The values in this table were calculated, not taken from elsewhere: Fermi velocity and density of states near the Fermi level for 18 crystals of two elements, from LDA runs in FLEUR MaX-R8.1. The structures were not relaxed in these runs, as that had already been done with r2SCAN. The mean atomic mass was not a result of the calculations but followed from the formula.

| crystal | structure | mean Fermi velocity (×10⁵ m/s) | mean atomic mass (u) | DOS within 0.2 eV of the Fermi level (states/eV per atom) |
|---|---|---|---|---|
| GaP | WC type | 10.6 | 50 | 0.400 |
| AlAu | Cmmm | 12.7 | 112 | 0.219 |
| Mg2Pd | antifluorite | 10.1 | 52 | 0.321 |
| CaSi2 | P6/mmm | 6.8 | 32 | 0.509 |
| TiIn | P4/mmm | 3.4 | 81 | 0.882 |
| Pd2Mo | I4/mmm | 2.0 | 103 | 0.902 |
| Pd3Pt | Cu3Au type | 2.8 | 129 | 1.988 |
| YHg2 | P6/mmm | 5.8 | 163 | 0.636 |
| Zn3Pt | P-6m2 | 7.5 | 98 | 0.371 |
| ZrAg | R-3m | 3.9 | 100 | 1.085 |
| YSi2 | P6/mmm | 6.7 | 48 | 0.614 |
| MgZr | R-3m | 4.3 | 58 | 0.612 |
| AgPt | R-3m | 8.2 | 151 | 0.416 |
| NbW3 | Cmmm | 7.3 | 161 | 0.407 |
| NbMo | CsCl type | 8.3 | 94 | 0.597 |
| GaAu2 | I4/mmm | 10.0 | 155 | 0.319 |
| RuMo | WC type | 5.0 | 99 | 0.907 |
| ZrTi2 | P-6m2 | 2.3 | 62 | 1.216 |

There was a general tendency for a higher density of states near the Fermi level to go with a lower Fermi velocity. This did not hold for NbMo compared with NbW3. With a higher density of states near the Fermi level of 0.597 states/eV per atom against 0.407 states/eV per atom, NbMo still had a higher Fermi velocity, 8.3 ×10⁵ m/s against 7.3 ×10⁵ m/s. GaP and GaAu2 broke the trend as well: GaP had the higher density of states near the Fermi level (0.400 states/eV per atom against 0.319 states/eV per atom), yet its Fermi velocity was higher than that of GaAu2 (10.6 ×10⁵ m/s against 10.0 ×10⁵ m/s). Of all the crystals in the table, Pd3Pt came out with the highest density of states near the Fermi level, 1.988 states/eV per atom, while AlAu came out with the lowest density of states near the Fermi level, 0.219 states/eV per atom. Averaged over the 3 crystals that contain palladium, the density of states near the Fermi level was 1.070 states/eV per atom. For the others the mean was 0.613 states/eV per atom.